## Computed outward shift of the neighbours, defect formation energy and maximum shift of a host atom of gallium vacancies in crystals that contain nitrogen

The table below lists the outward shift of the neighbours, defect formation energy and maximum shift of a host atom of 10 gallium vacancies in crystals that contain nitrogen. All values were calculated with r2SCAN in VASP 6.6.1.

```
crystal     crystal structure                                      defect  mean outward shift of neighbours (Å)  defect formation energy (eV)  max. shift of a host atom (Å)
Ga5In3N8                 P3m1  Ga vacancy (site 1 of 5), cell of 47 atoms                                 0.318                          6.89                           0.35
Ga5InN6                    Cm  Ga vacancy (site 2 of 5), cell of 23 atoms                                 0.149                          7.42                           0.20
ScGaN2                   R-3m                Ga vacancy, cell of 27 atoms                                 0.142                          6.02                           0.15
GaAlN2                   P3m1  Ga vacancy (site 2 of 2), cell of 31 atoms                                 0.171                          7.41                           0.20
Ga3InN4                  P3m1  Ga vacancy (site 3 of 3), cell of 31 atoms                                 0.225                          6.72                           0.23
Ga2B3N5                    Cm  Ga vacancy (site 2 of 2), cell of 29 atoms                                 0.046                          4.85                           0.17
Al3Ga2InN6                 Cm  Ga vacancy (site 1 of 2), cell of 23 atoms                                 0.232                          7.11                           0.28
Sc3AlGaN5                I4mm                Ga vacancy, cell of 49 atoms                                 0.227                          4.12                           0.27
Ga2PN                    P3m1  Ga vacancy (next to 4 N), cell of 31 atoms                                 0.228                          4.65                           0.26
AlGaPN                   P3m1                Ga vacancy, cell of 35 atoms                                 0.275                          3.43                           0.46
```

The maximum shift of a host atom ranges from 0.15 Å for the Ga vacancy in ScGaN2 to 0.46 Å for the Ga vacancy in AlGaPN. Where the maximum shift of a host atom is larger, the outward shift of the neighbours is usually larger too. The tendency does not hold for the Ga vacancy in Ga2B3N5 and the Ga vacancy in ScGaN2. Although the maximum shift of a host atom is larger for the Ga vacancy in Ga2B3N5, at 0.17 Å compared with 0.15 Å, its outward shift of the neighbours of 0.046 Å is smaller than the 0.142 Å of the Ga vacancy in ScGaN2.